The table lists 10 crystals of four elements together with their mean nearest-neighbour distance, density, minimum direct gap and formation energy, as calculated with HSE06 in VASP.

```
crystal      structure  mean nearest-neighbour distance (Å)  density (g/cm³)  minimum direct gap (eV)  formation energy (eV/atom)
La2MgHfO6          R-3                                2.121              7.4                     6.45                       −3.52
MgPb2SeS2       I4/mmm                                2.699              6.5                     1.79                       −0.82
HgPb5Se2S4       P-6m2                                2.835              6.5                     1.75                       −0.38
Cu2HgSnSe4         I-4                                2.487              6.3                     0.43                       −0.39
Sc3Ga3WO12          R3                                1.925              5.8                     4.97                       −2.67
MgSnBiP     I2_12_12_1                                2.642              5.3                     0.47                       −0.17
In4GeP2Te        I-42m                                2.628              5.2                     0.58                       −0.24
GaBAsP            Pmm2                                2.144              4.6                     1.12                       −0.16
AlCuSeS     I2_12_12_1                                2.318              4.1                     2.66                       −0.89
Sc3Al4GaN8          Cm                                1.930              3.7                     4.51                       −1.46
```

The minimum direct gap ranges from 0.43 eV for Cu2HgSnSe4 up to 6.45 eV for La2MgHfO6. As a rough rule here, the larger the minimum direct gap, the lower the formation energy. Compare GaBAsP with Cu2HgSnSe4. The minimum direct gap is larger for GaBAsP (1.12 eV against 0.43 eV), but the formation energy of GaBAsP is higher (−0.16 eV/atom against −0.39 eV/atom). For the 3 crystals that contain phosphorus, the minimum direct gap comes to 0.72 eV on average, against 3.22 eV for the remaining ones.